All values in this table were calculated with PBE, using Quantum ESPRESSO. It covers the mean nearest-neighbour distance, density of states near the Fermi level and formation energy of 14 crystals of space group P4/mmm.

```
crystal     mean nearest-neighbour distance (Å)  DOS within 0.2 eV of the Fermi level (states/eV per atom)  formation energy (eV/atom)
FeCoNi5Pt                                2.5123                                                      1.165                      -0.066
Ti2GaCu                                  2.7209                                                      0.917                      -0.284
RbLaRu2O6                                2.1294                                                      0.697                      -1.661
Sr2FeNiO6                                2.0606                                                      0.594                      -1.762
CoNiSi2                                  2.4188                                                      0.562                      -0.324
CrMoO6                                   1.8300                                                      0.482                      -1.514
AlIn3                                    3.1660                                                      0.481                       0.095
BaSrTi2Se6                               2.7272                                                      0.371                      -1.361
TiCrN2                                   2.0895                                                      0.350                      -1.092
AgBiSe2                                  2.8804                                                      0.274                      -0.167
La2AlFeO6                                2.0663                                                      0.266                      -2.793
InAgO2                                   2.2137                                                      0.220                      -0.505
SrCaCu2O4                                2.1096                                                      0.183                      -1.740
BaCaCd2O4                                2.3427                                                      0.100                      -1.671
```

As a rule, where the mean nearest-neighbour distance was larger, the formation energy was higher too. The trend did not hold for BaCaCd2O4 compared with TiCrN2. Although BaCaCd2O4 had the larger mean nearest-neighbour distance (2.3427 Å versus 2.0895 Å), its formation energy (-1.671 eV/atom) was lower than that of TiCrN2 (-1.092 eV/atom). Of all entries, AlIn3 had the largest mean nearest-neighbour distance (3.1660 Å) and CrMoO6 the smallest (1.8300 Å).